This table contains effective electron mass and Poisson's ratio of 9 crystals of space group Pm-3m. The values come from PBE calculations run in Quantum ESPRESSO.

```
crystal   electron mass (mₑ)  Poisson's ratio
CsLi3F4                0.635            0.296
CsNa3F4                0.542            0.280
Li4H3Cl                0.539            0.166
Li4HCl3                0.538            0.216
CsK3F4                 0.520            0.279
K4IF3                  0.513            0.257
Na4H3Cl                0.490            0.210
Li4Br3Cl               0.376            0.241
Rb8Se3S                0.323            0.292
```

- CsLi3F4 has the largest effective electron mass, at 0.635 mₑ. Rb8Se3S has the smallest, at 0.323 mₑ.
- In this table, effective electron mass and Poisson's ratio appear unrelated.
- Along the series CsLi3F4 0.635 mₑ, CsNa3F4 0.542 mₑ, CsK3F4 0.520 mₑ, where one element moves down its group, the effective electron mass falls at each step.
- The effective electron mass of CsNa3F4 (0.542 mₑ) is close to that of Li4HCl3 (0.538 mₑ), while their Poisson's ratios are 0.280 and 0.216.